This table lists the volume per atom, density and formation energy of 13 crystals of four elements. The values were calculated with LDA in VASP. The mean atomic mass is not a calculated result. It follows directly from the chemical formula.

```json
[
  {"crystal": "NiPt7Si6Ge2", "structure": "Pm", "volume per atom (Å³)": 14.7, "density (g/cm³)": 12.272, "mean atomic mass (u)": 108.6, "formation energy (eV/atom)": -0.65},
  {"crystal": "TaCrWC", "structure": "P3m1", "volume per atom (Å³)": 12.6, "density (g/cm³)": 14.115, "mean atomic mass (u)": 107.2, "formation energy (eV/atom)": 0.06},
  {"crystal": "Hf2NiRuSi2", "structure": "R-3m", "volume per atom (Å³)": 16.6, "density (g/cm³)": 9.554, "mean atomic mass (u)": 95.5, "formation energy (eV/atom)": -0.41},
  {"crystal": "HfWSeS3", "structure": "P3m1", "volume per atom (Å³)": 19.3, "density (g/cm³)": 7.688, "mean atomic mass (u)": 89.6, "formation energy (eV/atom)": -1.11},
  {"crystal": "Ni3PdPt4Si8", "structure": "Pm", "volume per atom (Å³)": 13.5, "density (g/cm³)": 9.881, "mean atomic mass (u)": 80.5, "formation energy (eV/atom)": -0.67},
  {"crystal": "AlBiTeO2", "structure": "I4mm", "volume per atom (Å³)": 17.2, "density (g/cm³)": 7.633, "mean atomic mass (u)": 79.1, "formation energy (eV/atom)": -1.54},
  {"crystal": "KGaCuAs2", "structure": "P-4m2", "volume per atom (Å³)": 24.0, "density (g/cm³)": 4.450, "mean atomic mass (u)": 64.4, "formation energy (eV/atom)": -0.21},
  {"crystal": "Sr2ZrHfO6", "structure": "P4/mmm", "volume per atom (Å³)": 13.6, "density (g/cm³)": 6.596, "mean atomic mass (u)": 54.1, "formation energy (eV/atom)": -3.71},
  {"crystal": "BaVCdO4", "structure": "I4mm", "volume per atom (Å³)": 12.8, "density (g/cm³)": 6.739, "mean atomic mass (u)": 52.1, "formation energy (eV/atom)": -2.36},
  {"crystal": "Mg3Zn2Cd3S8", "structure": "Pm", "volume per atom (Å³)": 21.8, "density (g/cm³)": 3.793, "mean atomic mass (u)": 49.8, "formation energy (eV/atom)": -1.03},
  {"crystal": "Li2TaSbN4", "structure": "C2/m", "volume per atom (Å³)": 10.5, "density (g/cm³)": 7.391, "mean atomic mass (u)": 46.6, "formation energy (eV/atom)": -0.71},
  {"crystal": "Li2NbOsO6", "structure": "R3", "volume per atom (Å³)": 10.1, "density (g/cm³)": 6.494, "mean atomic mass (u)": 39.3, "formation energy (eV/atom)": -2.27},
  {"crystal": "YAgS2O8", "structure": "Amm2", "volume per atom (Å³)": 12.0, "density (g/cm³)": 4.491, "mean atomic mass (u)": 32.4, "formation energy (eV/atom)": -2.08}
]
```

When the density is higher, the mean atomic mass is usually higher too. The trend does not hold for Li2TaSbN4 and KGaCuAs2. Li2TaSbN4 has a density of 7.391 g/cm³, while KGaCuAs2 has 4.450 g/cm³. However, Li2TaSbN4 has a mean atomic mass of 46.6 u, which is lower than the 64.4 u of KGaCuAs2. KGaCuAs2 has the heavier atoms of the two. Even so, it is the less dense crystal. Its volume per atom is 24.0 Å³, against 10.5 Å³ for Li2TaSbN4. Since density is mass per volume, this difference in volume explains the result. The 3 crystals that contain silicon have a mean density of 10.569 g/cm³. The other crystals have a mean density of 6.939 g/cm³.